## Densities of states near the Fermi level of crystals of space group P4/nmm

What follows are the calculated densities of states near the Fermi level of 15 crystals of space group P4/nmm. The method was LAK, and the program was VASP. Before these calculations, the structures had already been relaxed with PBEsol. No calculation was needed for the mean atomic mass. The chemical formula fixes it.

```
crystal	DOS within 0.2 eV of the Fermi level (states/eV per atom)	mean atomic mass (u)
ZrAgSi2	0.378	63.82
HfGeS	0.107	94.39
YAgSb2	0.260	110.07
CaTa2Pb2	1.200	163.28
HfAgSi2	0.346	85.63
CaGaN	0.138	41.27
ZrCuPb2	0.486	142.29
CaGeBN	0.148	34.38
ZrPdPb2	0.431	153.01
ZrSiO	0.157	45.10
YInPt2P	0.593	124.97
TiCu	0.544	55.71
CuW	0.444	123.69
ZrAuPb2	0.523	175.65
LiZrPb2	0.491	128.14
```

Crystals with a higher density of states near the Fermi level tend to have a higher mean atomic mass as well. TiCu and ZrPdPb2 go against this tendency. TiCu has the higher density of states near the Fermi level, 0.544 states/eV per atom against 0.431 states/eV per atom. Yet its mean atomic mass is lower, 55.71 u against 153.01 u. On average, the density of states near the Fermi level is 0.626 states/eV per atom for the 5 crystals that contain lead. For the rest, it is 0.311 states/eV per atom.